Computed density of states near the Fermi level, distance to the site's neighbours, substitution energy and change in volume per atom for point defects in crystals that contain scandium

The 8 point defects in crystals that contain scandium in the table below were treated with PBEsol in the unnamed plane-wave code, and their calculated density of states near the Fermi level, distance to the site's neighbours, substitution energy and change in volume per atom are listed.

| crystal | crystal structure | defect | DOS within 0.4 eV of the Fermi level (states/eV per atom) | mean distance to neighbours (Å) | substitution energy (eV) | change in volume (%) |
|---|---|---|---|---|---|---|
| ScTaC2 | R-3m | B-doped, cell of 28 atoms | 0.194 | 2.3023 | 1.139 | 0.79 |
| ScB2 | P6/mmm | W-doped, cell of 24 atoms | 0.224 | 2.4426 | 0.032 | −3.03 |
| ScAl | CsCl type | Ni-doped, cell of 32 atoms | 0.512 | 2.6292 | 0.474 | −1.88 |
| ScS | rock salt | Y-doped, cell of 54 atoms | 0.493 | 2.6601 | −0.086 | 0.77 |
| ScPd6Sb | P4/mmm | Ge-doped, cell of 32 atoms | 0.435 | 2.7690 | 0.163 | −1.00 |
| ScZr3Co8 | R3m | Lu-doped, cell of 48 atoms | 1.246 | 2.8679 | 0.351 | 0.42 |
| ScTe | NiAs type | Y-doped, +1% biaxial strain in the (0001) plane, cell of 36 atoms | 0.748 | 3.0069 | −0.220 | 0.74 |
| MgSc | CsCl type | Li-doped, cell of 32 atoms | 1.137 | 3.0476 | 0.569 | −0.40 |

Broadly speaking, the density of states near the Fermi level follows the distance to the site's neighbours: where one is larger, the other is usually higher. Ge-doped ScPd6Sb and Ni-doped ScAl depart from this pattern: with 2.7690 Å against 2.6292 Å, Ge-doped ScPd6Sb has the larger distance to the site's neighbours, yet its density of states near the Fermi level of 0.435 states/eV per atom is lower than the 0.512 states/eV per atom found for Ni-doped ScAl. At 1.246 states/eV per atom, the density of states near the Fermi level of Lu-doped ScZr3Co8 is the highest in the set. The lowest value, 0.194 states/eV per atom, belongs to B-doped ScTaC2.